Crystals of four elements: formation energy and volume per atom

Using MACE-MPA-0 in MACE 0.3.16, we calculated the formation energy and volume per atom of 9 crystals of four elements, and the results are listed below. The mean atomic mass is not a calculated result. It follows directly from the formula.

```
crystal,formation energy (eV/atom),volume per atom (Å³),mean atomic mass (u)
AlGa2PN2 (Cm),-0.5117,14.09,37.6
Sr3Hf2TiO9 (P4/mmm),-3.4349,13.59,54.1
BaSrHf2O6 (P4/mmm),-3.5233,14.53,67.8
Al9AgIrRu (P4mm),-0.2607,14.92,53.7
Ba2CaTi3O9 (Amm2),-3.2241,12.92,40.2
InBAsP (R3m),0.1317,20.15,57.9
Zr2HfPb3O9 (P3m1),-2.6403,15.11,75.1
Nb4SiGe2Sn3 (Imm2),0.0261,21.10,90.1
TaNb2SbO10 (P4mm),-2.3420,19.24,46.3
```

In most cases, the crystals with a higher formation energy also show a larger volume per atom. Exceptions exist. For AlGa2PN2, the formation energy is -0.5117 eV/atom and the volume per atom 14.09 Å³, for Zr2HfPb3O9 they are -2.6403 eV/atom and 15.11 Å³, so the formation energy of AlGa2PN2 is higher while its volume per atom is smaller. The highest formation energy in the table belongs to InBAsP (0.1317 eV/atom). The lowest formation energy belongs to BaSrHf2O6 (-3.5233 eV/atom). Splitting the table, the 5 entries that contain oxygen come out at a mean formation energy of -3.0329 eV/atom, compared with -0.1537 eV/atom for the remainder.